For 13 films that contain sulfur, electron affinity and band gap were calculated with PBE0@PBE, using GPAW 26.7.0. Structures had been relaxed with PBEsol before these calculations.

| crystal | crystal structure | film | electron affinity (eV) | band gap (eV) |
|---|---|---|---|---|
| In2S3(0001) | R-3c | 5.9 Å | 3.880 | 3.0 |
| GaInTeS(100) | Pmn2_1 | 8.2 Å | 4.504 | 1.6 |
| ZnCd2S3(100) | C2 | 18.0 Å | 3.777 | 3.3 |
| BaAg2S2(11-20) | P-3m1 | 6.5 Å | 2.116 | 2.9 |
| CdPbS2(10-10) | R-3m | 4.6 Å | 3.242 | 3.0 |
| BeCdSeS(11-20) | R3m | 3.9 Å | 2.777 | 4.5 |
| Zn3SeS2(100) | Imm2 | 5.8 Å | 2.978 | 4.1 |
| BiS2(001) | C2/m | 4.4 Å | 3.428 | 2.9 |
| Na3PS4(001) | I-43m | 17.3 Å | 2.571 | 4.2 |
| AlInS3(11-20) | R3c | 12.6 Å | 4.426 | 2.7 |
| KLiZnS2(100) | I-4m2 | 3.9 Å | 1.551 | 4.4 |
| K2S3(100) | Cmc2_1 | 7.1 Å | 2.212 | 3.5 |
| Y3P3S2O10(100) | – | 10 Å, S at the surface | 1.798 | 4.8 |

The electron affinity and the band gap tend to move in opposite directions: a larger electron affinity mostly comes with a smaller band gap. The trend fails for Zn3SeS2(100) against BaAg2S2(11-20). Electron affinity: 2.978 eV and 2.116 eV. Band gap: 4.1 eV and 2.9 eV. So Zn3SeS2(100) has the larger electron affinity, yet its band gap is larger.